The following table gives the calculated ionisation energy and band gap of 8 films with (0001) faces. The calculations were carried out with WC in Quantum ESPRESSO. The geometries had been obtained in advance by relaxation with PBE.

```
crystal,crystal structure,film,ionisation energy (eV),band gap (eV)
Lu2SO2(0001),–,"12 Å, S at the surface",7.225,2.2
Lu2O3(0001),–,"12 Å, O at the surface",6.654,3.8
Al2Rh4S9(0001),–,"8 Å, Al at the surface",6.070,0.8
Lu2SeO2(0001),–,"12 Å, Se at the surface",5.980,1.0
Si3N4(0001),P6_3/m,7.3 Å,5.795,1.8
In2Rh4S9(0001),–,"8 Å, In at the surface",5.339,1.0
Rh2S3(0001),–,"8 Å, Rh at the surface",5.158,0.2
HfC(0001),P6_3/mmc,7.0 Å,4.071,0.7
```

As a rule, though not without exceptions, the crystals with the larger band gaps are also those with the higher ionisation energies. The tendency does not hold for Si3N4(0001) and Al2Rh4S9(0001). Here Si3N4(0001) has the larger band gap (1.8 eV, against 0.8 eV for Al2Rh4S9(0001)), but its ionisation energy, 5.795 eV, is lower than the 6.070 eV found for Al2Rh4S9(0001). The values of the ionisation energy extend from 4.071 eV, obtained for HfC(0001), up to 7.225 eV, obtained for Lu2SO2(0001).